Below are 18 crystals of space group I-42d with their elastic constant C44, Grüneisen parameter and transverse speed of sound. I computed every value in UPET 0.3.1 at the PET-OMAD-S level.

```
crystal  C44 (GPa)  Grüneisen parameter at 300 K  transverse speed of sound (km/s)
InAlN2      107.63                          0.62                             3.653
AgInTe2      22.17                          1.09                             1.639
LiGaTe2      16.68                          1.05                             1.565
Cd2TeSe      20.00                          0.46                             1.524
LiGaS2       32.98                          0.68                             2.700
AgGaS2       23.86                          0.71                             2.062
CdSnAs2      33.04                          0.65                             2.086
ZnSnP2       48.07                          0.61                             2.800
CdGeAs2      33.87                          0.53                             2.171
AlCuSe2      38.20                          0.80                             2.350
Al2AsP       51.28                          0.43                             3.559
MgGeAs2      32.49                          0.58                             2.431
CuBS2        78.93                          1.08                             3.891
CdSiAs2      40.76                          0.80                             2.481
NaPN2       116.42                          0.89                             5.267
Ga2BiP       40.14                          0.73                             2.161
LiGaSe2      25.16                          0.71                             1.971
ZnSiAs2      57.77                          0.66                             3.042
```

On the whole, a higher transverse speed of sound goes with a higher elastic constant C44 in this table. Against this tendency, the elastic constant C44 of LiGaS2 (32.98 GPa) is lower than that of Ga2BiP (40.14 GPa), although LiGaS2 has a higher transverse speed of sound (2.700 km/s against 2.161 km/s). The tendency likewise fails for MgGeAs2 against CdSnAs2. The transverse speed of sound is higher for MgGeAs2 (2.431 km/s) than for CdSnAs2 (2.086 km/s), while the elastic constant C44 is lower for MgGeAs2 (32.49 GPa) than for CdSnAs2 (33.04 GPa). In the series LiGaS2 2.700 km/s, LiGaSe2 1.971 km/s, LiGaTe2 1.565 km/s, only one element changes, moving down a group of the periodic table, and the transverse speed of sound falls at every step. I find the highest transverse speed of sound for NaPN2 (5.267 km/s) and the lowest transverse speed of sound for Cd2TeSe (1.524 km/s). The mean transverse speed of sound comes to 1.576 km/s over the 3 crystals that contain tellurium, and to 2.842 km/s over all others.